**Density and mean nearest-neighbour distance in crystals that contain aluminium, computed values**

For 13 crystals that contain aluminium, density and mean nearest-neighbour distance were computed using PBEsol in Quantum ESPRESSO 7.5, and the results are collected below. No calculation lies behind the mean atomic mass. It is fixed by the composition in the formula.

```
crystal	density (g/cm³)	mean nearest-neighbour distance (Å)	mean atomic mass (u)
HfAl (WC type)	8.93	2.98	102.7
AlAu3 (Cu3Au type)	15.59	2.85	154.5
TiAl (P-6m2)	3.79	2.79	37.4
YScAl2P4 (R-3m)	3.61	2.57	39.0
AlGaPt10P2 (Pmmm)	16.92	2.51	150.7
AlNi2Ru (Heusler)	8.49	2.50	61.4
Al3GaSbAs2P (Pm)	3.99	2.44	56.7
Y2ScAlGaN5 (Cm)	5.52	2.11	39.0
Mn6AlAuC2 (P4/mmm)	8.63	2.06	57.8
AlO (I4/mmm)	2.78	1.93	21.5
CsAlSiO4 (Pnc2)	3.62	1.83	36.0
Al3B2N5 (R3m)	3.30	1.69	17.3
AlBN2 (Pca2_1)	3.49	1.66	16.5
```

Sorting by density puts the crystals roughly, but not strictly, in order of rising mean atomic mass. Not every pair fits. AlBN2 has 3.49 g/cm³ for the density and AlO has 2.78 g/cm³, but the mean atomic mass of AlBN2 (16.5 u) is lower than that of AlO (21.5 u). AlO is less dense than AlBN2 although its atoms are heavier. They take up more room: 12.86 Å³ per atom against 7.82 Å³. Since density is mean atomic mass over volume per atom, that accounts for it. Of all entries, AlGaPt10P2 has the highest density (16.92 g/cm³) and AlO the lowest (2.78 g/cm³).